Calculated substitution energy and maximum gap near the Fermi level across potassium-doped crystals

The table below lists substitution energy and maximum gap near the Fermi level for 9 potassium-doped crystals, all calculated with PBEsol in GPAW 26.7.0.

```
crystal     crystal structure                     defect  substitution energy (eV)  max. gap near the Fermi level (eV)
Rb3CuO2                P2_1/c  K-doped, cell of 24 atoms                    -0.060                                1.52
TlPF6                    R-3m  K-doped, cell of 32 atoms                    -2.498                                5.99
Ba2HfTiO6               Fm-3m  K-doped, cell of 40 atoms                     4.242                                2.49
Rb2SnBr6                Fm-3m  K-doped, cell of 36 atoms                     0.184                                1.92
BaSrCa2Sn2             Pmn2_1  K-doped, cell of 24 atoms                     1.494                                0.23
LiGa2AgTe4                I-4  K-doped, cell of 32 atoms                    -0.461                                1.06
CsRbNiF6                F-43m  K-doped, cell of 36 atoms                     0.156                                1.73
Ba3AlAs3                 Cmce  K-doped, cell of 28 atoms                     1.858                                0.70
SrB4S7                 Pmn2_1  K-doped, cell of 48 atoms                     3.098                                2.59
```

Knowing the maximum gap near the Fermi level of a crystal here tells you little about its substitution energy. We treat neutral defects only, with energies given for exchange of atoms with the pure elements.